This table gives calculated values of the density of states near the Fermi level and Fermi velocity for 10 crystals of three elements, obtained with LDA in ABINIT. The structures were not relaxed with the method used here but were obtained earlier with PBE. The mean atomic mass follows from the formula of each crystal and therefore does not depend on the calculations.

```
crystal     structure  DOS within 0.2 eV of the Fermi level (states/eV per atom)  mean Fermi velocity (×10⁵ m/s)  mean atomic mass (u)
CaCuO2         P4/mmm                                                      0.184                            6.50                    34
ZnBC            P-6m2                                                      0.262                            9.57                    29
GaBC            P-6m2                                                      0.269                            7.40                    31
ZrWC2            R-3m                                                      0.290                            5.86                    75
ZrNbC2           R-3m                                                      0.322                            6.21                    52
HfNbN2          P-6m2                                                      0.345                            4.57                    75
LiGa2Rh       Heusler                                                      0.423                            7.62                    62
NbMoN2          P-6m2                                                      0.462                            3.82                    54
CoCu2Sn        P4/mmm                                                      0.726                            3.44                    76
IrMoSi   half-Heusler                                                      0.745                            3.74                   105
```

As a rule, a higher mean atomic mass goes with a lower Fermi velocity, though not in every case. ZrWC2 and NbMoN2 run against this tendency. Although the mean atomic mass of ZrWC2 is higher, 75 u as against 54 u, its Fermi velocity (5.86 ×10⁵ m/s) is higher than that of NbMoN2 (3.82 ×10⁵ m/s). No crystal in the table exceeds the Fermi velocity of ZnBC, which is 9.57 ×10⁵ m/s, and none falls below that of CoCu2Sn, which is 3.44 ×10⁵ m/s. The mean Fermi velocity is 7.26 ×10⁵ m/s for the 4 crystals that contain carbon and 4.95 ×10⁵ m/s for all others.